Point defects in crystals that contain tellurium, computed maximum gap near the Fermi level and substitution energy

This table covers 13 point defects in crystals that contain tellurium. The columns give maximum gap near the Fermi level and substitution energy, calculated with r2SCAN in VASP.

```
crystal,crystal structure,defect,max. gap near the Fermi level (eV),substitution energy (eV)
MgZn3Te4,Pmm2,"Sb-doped, cell of 32 atoms",0.6,2.9
GeSb2Te4,R3m,"S-doped, cell of 28 atoms",0.3,0.0
ZnCu2SiTe4,I-42m,"Ag-doped, cell of 32 atoms",0.5,0.8
Zn3Cd3TeSe5,P3m1,"Cl-doped, cell of 36 atoms",0.8,1.1
Cd5Te2SeS2,R3m,"P-doped, cell of 30 atoms",0.6,1.9
AlAgTe2,I-42d,"P-doped, cell of 32 atoms",1.7,1.1
Mg2Cd3Te3Se2,Cm,"Br-doped, cell of 30 atoms",1.5,0.6
MgHgTe2,I-42d,"As-doped, cell of 40 atoms",1.2,1.6
CdTe,zinc blende,"Li-doped, cell of 32 atoms",1.3,-0.1
Cu2HgSiTe4,I-42m,"Zn-doped, cell of 40 atoms",0.4,-0.6
Zn2TeSe,P-4m2,"Sb-doped, cell of 32 atoms",1.2,2.3
ZnTe,zinc blende,"W-doped, cell of 32 atoms",1.2,4.8
HgTe,zinc blende,"Se-doped, cell of 32 atoms",0.3,1.5
```

The substitution energy is highest for W-doped ZnTe (4.8 eV) and lowest for Zn-doped Cu2HgSiTe4 (-0.6 eV). Sorting by maximum gap near the Fermi level gives no clear order in the substitution energy. Of the crystals in the table, 5 contain zinc. Mean substitution energy of this group: 2.4 eV. Mean substitution energy of the others: 0.8 eV. The defects carry no charge. Their energies assume atoms are exchanged with the pure elements.